This table holds formation energy and minimum direct gap for 6 crystals of space group Pa-3, all calculated in the unnamed code at the r2SCAN level.

```
crystal  formation energy (eV/atom)  minimum direct gap (eV)
GeN2                          0.195                     3.43
MgH2                         −0.228                     3.90
AlAs                         −0.457                     0.80
PtAs2                        −0.601                     1.12
PtP2                         −0.795                     1.77
ZrS2                         −1.562                     0.76
```

Crystals with a larger minimum direct gap mostly have a higher formation energy as well. The tendency does not hold for PtP2 and AlAs. Despite a larger minimum direct gap (1.77 eV against 0.80 eV), PtP2 has a lower formation energy, −0.795 eV/atom against −0.457 eV/atom. The highest formation energy in the table belongs to GeN2 (0.195 eV/atom), the lowest to ZrS2 (−1.562 eV/atom).